## Computed band gaps for crystals that contain lutetium

Here are 10 crystals that contain lutetium. We calculated their band gaps with HSE06, using the unnamed code. Before these runs, the structures had already been relaxed, using r2SCAN. The mean atomic mass is just the formula, worked out. No calculation needed.

| crystal | band gap (eV) | mean atomic mass (u) |
|---|---|---|
| LuAl2GaO6 (P4/mmm) | 0.00 | 39.47 |
| Lu2O3 (C2/m) | 5.51 | 79.59 |
| LaLuAl2O6 (P-3m1) | 4.99 | 46.38 |
| NaLuRhSb (P4_222) | 0.00 | 105.66 |
| NaLuRhSb (F-43m) | 0.30 | 105.66 |
| LuSc2AlO6 (P-6m2) | 5.27 | 38.79 |
| La3LuO6 (Cm) | 5.41 | 68.77 |
| LuCuO2 (R-3m) | 3.91 | 67.63 |
| LaLuO3 (P-6m2) | 3.15 | 72.38 |
| Lu2Si2O7 (P2_1/m) | 6.86 | 47.10 |

Here's a pair worth a look. Mean atomic mass: 39.47 u for LuAl2GaO6, 38.79 u for LuSc2AlO6. Close. Band gap: 0.00 eV and 5.27 eV. Not close. Sort by the mean atomic mass and look at the band gap. It jumps around. No clear relation.